Computed surface energy and band gap of films that contain magnesium

Each row of the table is one of 13 films that contain magnesium, and the columns give the surface energy and band gap. All values come from calculations with PBE, run in Quantum ESPRESSO.

| crystal | crystal structure | film | surface energy (J/m²) | band gap (eV) |
|---|---|---|---|---|
| MgZnSe2(11-20) | P3m1 | 4.1 Å | 0.28 | 2.884 |
| MgS(001) | rock salt | 13.1 Å | 0.40 | 2.726 |
| Mg4CdS5(11-20) | R3m | 8.1 Å | 0.51 | 2.673 |
| MgSiN2(100) | Pna2_1 | 13.3 Å | 1.85 | 2.222 |
| MgZnO2(010) | Cm | 8.3 Å | 1.11 | 2.093 |
| Mg4ZnO5(001) | Immm | 22.6 Å | 2.12 | 1.863 |
| Mg2ZnCdO4(11-20) | P3m1 | 5.1 Å | 0.97 | 1.629 |
| MgSnPb4S6(110) | P2/m | 3.6 Å | 0.39 | 0.278 |
| MgHf(11-20) | WC type | 4.6 Å | 1.28 | 0.000 |
| CaLiMg2(110) | P4/mmm | 10.2 Å | 0.56 | 0.000 |
| Mg3Au(0001) | P6_3/mmc | 8.6 Å | 0.83 | 0.000 |
| MgAl(10-10) | R-3m | 5.3 Å | 0.71 | 0.000 |
| Li2LuMg(110) | Heusler | 12.5 Å | 0.74 | 0.000 |

The surface energy ranges from 0.28 J/m² for MgZnSe2(11-20) to 2.12 J/m² for Mg4ZnO5(001). In this table, the band gap and the surface energy show no clear relation to each other.